# Distance to the site's neighbours and density of states near the Fermi level of point defects in crystals that contain nitrogen

Below are the distance to the site's neighbours and density of states near the Fermi level of 11 point defects in crystals that contain nitrogen. None of these values is measured: each was calculated with PBEsol, using VASP.

| crystal | crystal structure | defect | mean distance to neighbours (Å) | DOS within 0.4 eV of the Fermi level (states/eV per atom) |
|---|---|---|---|---|
| Ga2PN | R3m | Ge-doped, cell of 28 atoms | 2.33 | 0.141 |
| Sc3TiN4 | Pm-3m | 16.7% Cd | 2.31 | 0.163 |
| Ga2AsN | R3m | 14.3% S | 2.55 | 0.196 |
| In3As2N | P3m1 | 25% S | 2.62 | 0.217 |
| Hf5NbC2N4 | P-3m1 | 6.67% Zr | 2.29 | 0.269 |
| ZrN | NiAs type | 12.5% P | 2.45 | 0.279 |
| Ta2W3CN4 | P-6m2 | O-doped, cell of 40 atoms | 2.23 | 0.370 |
| Zr4Al2CN | P-3m1 | O-doped, cell of 32 atoms | 2.28 | 0.382 |
| TiN | rock salt | C-doped, cell of 32 atoms | 2.09 | 0.390 |
| TiMoN2 | P-6m2 | 25% Sn | 2.09 | 0.514 |
| TaVWN3 | P-6 | 25% Nb | 2.13 | 0.558 |

The density of states near the Fermi level ranges from 0.141 states/eV per atom for Ge-doped Ga2PN to 0.558 states/eV per atom for TaVWN3 with 25% Nb. There is a general tendency for the distance to the site's neighbours to fall as the density of states near the Fermi level rises: a higher density of states near the Fermi level mostly goes with a smaller distance to the site's neighbours. Compare In3As2N with 25% S with Ge-doped Ga2PN: In3As2N with 25% S has the higher density of states near the Fermi level (0.217 states/eV per atom against 0.141 states/eV per atom) but the larger distance to the site's neighbours (2.62 Å against 2.33 Å).